Band gap and ionisation energy of films that contain selenium

Here we compare 12 films that contain selenium. For each, the table gives the band gap and ionisation energy. These were calculated with PBE, using SIESTA 5.4.2. The atomic positions and cells had already been relaxed with PBEsol.

<table>
<tr><th>crystal</th><th>crystal structure</th><th>film</th><th>band gap (eV)</th><th>ionisation energy (eV)</th></tr>
<tr><td>Cd5TeSe2S2(100)</td><td>I-4m2</td><td>8.6 Å</td><td>1.30</td><td>5.4</td></tr>
<tr><td>Pb5SeS4(11-20)</td><td>R-3m</td><td>4.2 Å</td><td>1.74</td><td>4.7</td></tr>
<tr><td>HgCdSe2(11-20)</td><td>P3m1</td><td>8.7 Å</td><td>1.39</td><td>5.5</td></tr>
<tr><td>MgHgTeSe(11-20)</td><td>R3m</td><td>6.7 Å</td><td>1.67</td><td>5.4</td></tr>
<tr><td>ZnHgSe2(11-20)</td><td>P3m1</td><td>6.2 Å</td><td>1.83</td><td>5.7</td></tr>
<tr><td>SnPb4Se5(100)</td><td>I4/mmm</td><td>8.6 Å</td><td>0.82</td><td>4.3</td></tr>
<tr><td>Ga2Se3(010)</td><td>Cc</td><td>17.5 Å</td><td>1.36</td><td>5.3</td></tr>
<tr><td>SnSe(110)</td><td>rock salt</td><td>8.4 Å</td><td>0.70</td><td>4.5</td></tr>
<tr><td>Ag8SeO3(111)</td><td>–</td><td>11 Å, Se at the surface</td><td>0.65</td><td>4.9</td></tr>
<tr><td>Zn3Hg2SeS4(11-20)</td><td>R3m</td><td>4.0 Å</td><td>2.50</td><td>5.9</td></tr>
<tr><td>Bi2SeO2(101)</td><td>I4/mmm</td><td>11.1 Å</td><td>1.36</td><td>4.5</td></tr>
<tr><td>Pb4Se3S(110)</td><td>P4/mmm</td><td>15.1 Å</td><td>0.72</td><td>4.4</td></tr>
</table>

The ionisation energy is highest for Zn3Hg2SeS4(11-20) (5.9 eV). It is lowest for SnPb4Se5(100) (4.3 eV). The band gap and the ionisation energy tend to go together. A larger band gap mostly comes with a higher ionisation energy.

An exception appears with Pb5SeS4(11-20) and Cd5TeSe2S2(100). Of the two, Pb5SeS4(11-20) has the larger band gap: 1.74 eV versus 1.30 eV. Its ionisation energy, however, is lower: 4.7 eV versus 5.4 eV. Split the table into two groups. The 4 crystals that contain mercury average 5.6 eV in ionisation energy. The rest average 4.8 eV.